Shear modulus and Poisson's ratio for crystals that contain caesium

Below you will find 14 crystals that contain caesium, each with its shear modulus and Poisson's ratio. These numbers were calculated, not measured: the method is LDA, and the program is GPAW.

```
crystal           structure  shear modulus (GPa)  Poisson's ratio
CsSbO3     cubic perovskite                 98.7             0.22
CsMg4As2P            P4/mmm                 23.3             0.22
Cs2NbSbO6             Fm-3m                122.0             0.22
CsLiSe               P4/nmm                 14.5             0.26
CsBiS2                 R-3m                 24.4             0.27
CsCaCl3    cubic perovskite                 17.0             0.28
Cs2TeCl6              Fm-3m                  9.9             0.28
Cs2NaFeF6             Fm-3m                 26.4             0.29
Cs2NaBiF6             Fm-3m                 21.9             0.29
CsLi3Br4              Pm-3m                  9.5             0.31
CsPbI3     cubic perovskite                  8.3             0.32
CsRbMgSe2             P-4m2                 10.9             0.33
CsPbBr3    cubic perovskite                  9.5             0.33
CsPbCl3    cubic perovskite                 10.8             0.34
```

The shear modulus runs from 8.3 GPa for CsPbI3 up to 122.0 GPa for Cs2NbSbO6. The shear modulus and the Poisson's ratio tend to move in opposite directions: where the shear modulus is higher, the Poisson's ratio is mostly lower. The trend is not followed by Cs2NaFeF6 and CsLiSe. The shear modulus of Cs2NaFeF6 is higher (26.4 GPa, against 14.5 GPa for CsLiSe), while the Poisson's ratio of Cs2NaFeF6, at 0.29, is higher than the 0.26 of CsLiSe. For CsPbCl3 10.8 GPa, CsPbBr3 9.5 GPa, CsPbI3 8.3 GPa, where one element moves down its group and the rest stays the same, the shear modulus drops from each crystal to the next.